This brief covers 6 point defects in crystals that contain oxygen. For each, it gives change in volume per atom, gap between filled and empty levels and distance to the site's neighbours. The values come from r2SCAN+rVV10+SOC calculations run in the unnamed plane-wave code.

<table>
<tr><th>crystal</th><th>crystal structure</th><th>defect</th><th>change in volume (%)</th><th>gap between filled and empty levels (eV)</th><th>mean distance to neighbours (Å)</th></tr>
<tr><td>GaAgO2</td><td>R-3m</td><td>Pb-doped, cell of 52 atoms</td><td>3.006</td><td>0.000</td><td>2.1950</td></tr>
<tr><td>PbO</td><td>P6_3mc</td><td>Sb-doped, cell of 32 atoms</td><td>-1.231</td><td>0.000</td><td>2.0704</td></tr>
<tr><td>PbO2</td><td>Pa-3</td><td>12.5% Ge</td><td>-4.416</td><td>0.063</td><td>1.9550</td></tr>
<tr><td>ZnO</td><td>zinc blende</td><td>3.7% Pb</td><td>2.206</td><td>0.903</td><td>2.2738</td></tr>
<tr><td>TiO2</td><td>I4_1/amd</td><td>25% Pd</td><td>0.980</td><td>1.475</td><td>1.9811</td></tr>
<tr><td>NbAlO4</td><td>C2/m</td><td>25% Ga</td><td>1.459</td><td>4.022</td><td>1.9664</td></tr>
</table>

The trend is positive. A larger distance to the site's neighbours usually comes with a larger change in volume per atom. Compare Sb-doped PbO with NbAlO4 with 25% Ga. The distance to the site's neighbours of Sb-doped PbO is larger, at 2.0704 Å against 1.9664 Å. The change in volume per atom of Sb-doped PbO is smaller, at -1.231 % against 1.459 %. This breaks the trend.